Table of maximum shift of a host atom and outward shift of the neighbours for point defects in crystals that contain oxygen

The data cover 18 point defects in crystals that contain oxygen. For each one the table gives the maximum shift of a host atom and outward shift of the neighbours. We calculated them with SevenNet-l3i5, using SevenNet 0.13.0.

<table>
<tr><th>crystal</th><th>crystal structure</th><th>defect</th><th>max. shift of a host atom (Å)</th><th>mean outward shift of neighbours (Å)</th></tr>
<tr><td>Zn2Ni3O8</td><td>P6_3mc</td><td>Ni-on-Zn antisite (6-fold site), cell of 26 atoms</td><td>0.06</td><td>-0.04</td></tr>
<tr><td>ZnGaTlO4</td><td>R3m</td><td>Ga-on-Tl antisite, cell of 28 atoms</td><td>0.21</td><td>-0.20</td></tr>
<tr><td>YTaO4</td><td>P2/c</td><td>Y vacancy, cell of 23 atoms</td><td>0.79</td><td>0.26</td></tr>
<tr><td>Ta3NbO10</td><td>Amm2</td><td>Ta vacancy (site 3 of 3), cell of 27 atoms</td><td>0.41</td><td>-0.19</td></tr>
<tr><td>MgCrO4</td><td>Cmcm</td><td>Mg-on-Cr antisite, cell of 36 atoms</td><td>0.70</td><td>0.04</td></tr>
<tr><td>CaCuO2</td><td>P4/mmm</td><td>Ca-on-Cu antisite, cell of 32 atoms</td><td>0.22</td><td>0.11</td></tr>
<tr><td>CoAgO2</td><td>R-3m</td><td>Co-on-Ag antisite, cell of 28 atoms</td><td>0.10</td><td>-0.10</td></tr>
<tr><td>Li2TaNbO6</td><td>R3</td><td>Li vacancy (site 2 of 2), cell of 39 atoms</td><td>0.14</td><td>0.11</td></tr>
<tr><td>TiSiN2O</td><td>Cc</td><td>Si-on-Ti antisite, cell of 40 atoms</td><td>0.21</td><td>-0.16</td></tr>
<tr><td>Sr2PdO3</td><td>Immm</td><td>O vacancy (next to 1 Pd), +3.6% biaxial strain in the (001) plane, cell of 29 atoms</td><td>0.22</td><td>0.00</td></tr>
<tr><td>Ba2HfTiO6</td><td>Fm-3m</td><td>Ba vacancy, cell of 39 atoms</td><td>0.09</td><td>0.06</td></tr>
<tr><td>ZrHfTi2O8</td><td>I-4</td><td>O vacancy (site 1 of 2), cell of 23 atoms</td><td>0.21</td><td>-0.09</td></tr>
<tr><td>Ir3WO8</td><td>Immm</td><td>O vacancy (site 3 of 3), cell of 23 atoms</td><td>0.15</td><td>-0.08</td></tr>
<tr><td>Zr2SiGeO8</td><td>I-4</td><td>O vacancy (next to 1 Si), cell of 23 atoms</td><td>0.21</td><td>-0.21</td></tr>
<tr><td>Ir2RuWO8</td><td>Cmmm</td><td>O vacancy (next to 1 Ir, 1 Ru and 1 W), cell of 23 atoms</td><td>0.09</td><td>-0.01</td></tr>
<tr><td>AlGa3O6</td><td>R3</td><td>Al vacancy, cell of 39 atoms</td><td>0.21</td><td>0.19</td></tr>
<tr><td>BaSrTi2O6</td><td>R3m</td><td>O vacancy (5-fold site), cell of 39 atoms</td><td>0.22</td><td>0.12</td></tr>
<tr><td>BiSbAs2O10</td><td>P-1</td><td>O vacancy (site 2 of 5), cell of 27 atoms</td><td>0.30</td><td>-0.17</td></tr>
</table>

The maximum shift of a host atom does not follow the outward shift of the neighbours in any clear way in these data. The outward shift of the neighbours is largest for the Y vacancy in YTaO4 and smallest for the O vacancy in Zr2SiGeO8. The values are 0.26 Å and -0.21 Å.